## Crystals of three elements, calculated Fermi velocity, degree of spin polarisation near the Fermi level and maximum atomic spin moment

This page collects calculated Fermi velocity, degree of spin polarisation near the Fermi level and maximum atomic spin moment for 14 crystals of three elements. The calculations used MS2 in GPAW 26.7.0. Structure relaxation was done separately, with PBEsol.

```
crystal     structure  mean Fermi velocity (×10⁵ m/s)  degree of spin polarisation (%)  max. spin moment of an atom (μB)
GaCo2Re       Heusler                           2.844                             61.4                             1.401
CoNiCu2          P4mm                           4.127                             45.3                             1.749
MnGaPt2       Heusler                           6.937                             14.1                             3.760
MnGaCo2       Heusler                           2.822                             82.8                             2.526
Fe2NiSi         F-43m                           4.430                             23.1                             2.643
VNiSi    half-Heusler                           1.791                             84.4                             0.819
TiCoCu2          Pmmm                           3.414                             26.7                             1.190
FeCo2Pd        P4/mmm                           4.635                             53.0                             2.946
CoCu2Pt          Pmmm                           5.390                             32.4                             1.984
ZrCrN2         P4/mmm                           6.220                              0.9                             2.457
Fe2CoNi         P-6m2                           2.740                             66.6                             2.522
CoMoSi   half-Heusler                           2.088                             64.2                             0.383
CoNiCu2          Pmmm                           3.821                             51.7                             1.849
HfCrN2         P4/mmm                           6.476                              8.1                             2.400
```

- The Fermi velocity ranges from 1.791 ×10⁵ m/s for VNiSi to 6.937 ×10⁵ m/s for MnGaPt2.
- Where the Fermi velocity is higher, the degree of spin polarisation near the Fermi level is usually lower.
- FeCo2Pd and TiCoCu2 go against this tendency. FeCo2Pd has the higher Fermi velocity (4.635 ×10⁵ m/s against 3.414 ×10⁵ m/s), but its degree of spin polarisation near the Fermi level is higher (53.0 % against 26.7 %).
- Another exception is MnGaPt2 compared with ZrCrN2. The higher Fermi velocity belongs to MnGaPt2, with 6.937 ×10⁵ m/s versus 6.220 ×10⁵ m/s for ZrCrN2. The degree of spin polarisation near the Fermi level of MnGaPt2 is still higher, at 14.1 % versus 0.9 % for ZrCrN2.
- 3 crystals in the table contain silicon. Their mean Fermi velocity is 2.770 ×10⁵ m/s, compared with 4.493 ×10⁵ m/s for the remaining ones.